**Density and volume per atom of crystals of space group P4mm**

This entry gives density and volume per atom for 15 crystals of space group P4mm. The values come from PET-MAD-S 1.6 calculations in UPET. The mean atomic mass is not a calculated result. It follows from the formula.

```
crystal     mean atomic mass (u)  density (g/cm³)  volume per atom (Å³)
In3Au3P2N2                   103              8.8                 19.32
Cr3MoO12                      28              3.3                 13.91
CsTlBrF                      109              5.0                 36.18
YTaCu2Si4                     64              6.7                 15.69
ScGe2SbTe2                    95              6.5                 24.06
Rb2BrCl                       72              3.6                 32.94
TaNbRu2                      119             12.4                 15.89
HfTi2NbN4                     53              8.4                 10.49
Al2CuSn                       59              5.7                 17.20
ZnInCdPt                     122             11.3                 17.91
Ba2IBrF2                      87              5.2                 27.76
ZrSnPb2O6                     72              8.4                 14.18
V3ZnCu3Pd                     64              8.3                 12.88
ZrTiSn2O6                     47              5.7                 13.79
Mo2Si3Ge                      58              7.0                 13.71
```

There is a tendency here. Crystals with a larger volume per atom usually have a higher mean atomic mass. Compare Rb2BrCl with TaNbRu2. Rb2BrCl has the larger volume per atom (32.94 Å³ against 15.89 Å³), but its mean atomic mass is lower (72 u against 119 u). The 3 crystals that contain bromine have a mean volume per atom of 32.29 Å³. The others have a mean volume per atom of 15.75 Å³. For volume per atom, the top value is 36.18 Å³, for CsTlBrF. The bottom value is 10.49 Å³, for HfTi2NbN4.